Calculation of surface energy, mean nearest-neighbour distance, minimum direct gap and electron affinity for films with (110) faces

The table lists the surface energy, mean nearest-neighbour distance, minimum direct gap and electron affinity of 14 films with (110) faces, as calculated at the PBEsol level with SIESTA.

| crystal | crystal structure | film | surface energy (J/m²) | mean nearest-neighbour distance (Å) | minimum direct gap (eV) | electron affinity (eV) |
|---|---|---|---|---|---|---|
| KCl(110) | CsCl type | 7.9 Å | 0.272 | 3.20 | 4.63 | 0.55 |
| RbBr(110) | rock salt | 14.5 Å | 0.268 | 3.35 | 3.98 | 1.15 |
| BiVO4(110) | I4_1/amd | 5.2 Å | 0.534 | 1.81 | 3.10 | 4.50 |
| CdF2(110) | fluorite | 5.8 Å | 0.736 | 2.29 | 2.93 | 4.32 |
| MgZnO2(110) | P4/mmm | 10.5 Å | 1.084 | 2.11 | 2.76 | 2.94 |
| CsTlICl(110) | P4mm | 17.1 Å | 0.123 | 3.15 | 2.74 | 2.01 |
| TlBr(110) | rock salt | 13.9 Å | 0.219 | 3.15 | 2.41 | 2.74 |
| ZnSe(110) | zinc blende | 8.1 Å | 0.486 | 2.42 | 2.16 | 3.61 |
| GaCuSe2(110) | I-42d | 3.9 Å | 0.406 | 2.37 | 1.94 | 3.70 |
| CuCl(110) | zinc blende | 7.5 Å | 0.103 | 2.27 | 1.56 | 3.97 |
| GaAgSe2(110) | I-42d | 8.6 Å | 0.380 | 2.45 | 1.49 | 4.17 |
| Pb5Te2Se3(110) | C2/m | 8.3 Å | 0.468 | 2.94 | 0.99 | 3.68 |
| HgS(110) | zinc blende | 10.4 Å | 0.347 | 2.51 | 0.81 | 4.60 |
| CdPdO2(110) | Pmna | 3.5 Å | 1.099 | 2.00 | 0.78 | 4.87 |

A larger electron affinity is, in most cases, accompanied by a smaller mean nearest-neighbour distance. A departure from this tendency is seen for HgS(110) and MgZnO2(110). Although the electron affinity of HgS(110) (4.60 eV) is larger than that of MgZnO2(110) (2.94 eV), its mean nearest-neighbour distance is larger, at 2.51 Å against 2.11 Å.